## Longitudinal speed of sound, shear modulus and density for crystals of space group P4/nmm

For 9 crystals of space group P4/nmm, the table shows longitudinal speed of sound, shear modulus and density. These are results of PET-OMat-S calculations run in UPET. Unlike the other columns, mean atomic mass follows from the formula alone.

| crystal | longitudinal speed of sound (km/s) | shear modulus (GPa) | mean atomic mass (u) | density (g/cm³) |
|---|---|---|---|---|
| LiBeAs | 5.75 | 41.17 | 30 | 3.474 |
| CaClF | 5.22 | 23.67 | 32 | 2.961 |
| ZrTiAl6 | 7.31 | 74.25 | 38 | 3.758 |
| SrClF | 4.50 | 23.07 | 47 | 3.845 |
| ZrSiS | 7.18 | 91.76 | 50 | 4.891 |
| BaClF | 3.84 | 18.04 | 64 | 4.365 |
| ZrTiCu | 4.83 | 34.12 | 68 | 6.414 |
| CoRh | 5.55 | 115.87 | 81 | 10.670 |
| MgAgSb | 3.56 | 15.81 | 85 | 6.156 |

The lowest longitudinal speed of sound is that of MgAgSb, 3.56 km/s. The highest is that of ZrTiAl6, 7.31 km/s. The longitudinal speed of sound and the shear modulus broadly rise together in this table.

One exception: ZrTiAl6 has a higher longitudinal speed of sound than CoRh, 7.31 km/s against 5.55 km/s, but a lower shear modulus, 74.25 GPa against 115.87 GPa. Mean longitudinal speed of sound: 6.44 km/s for the 3 crystals that contain zirconium, 4.74 km/s for the rest. In the series CaClF 5.22 km/s, SrClF 4.50 km/s, BaClF 3.84 km/s, one element moves down a group and the longitudinal speed of sound falls at each step.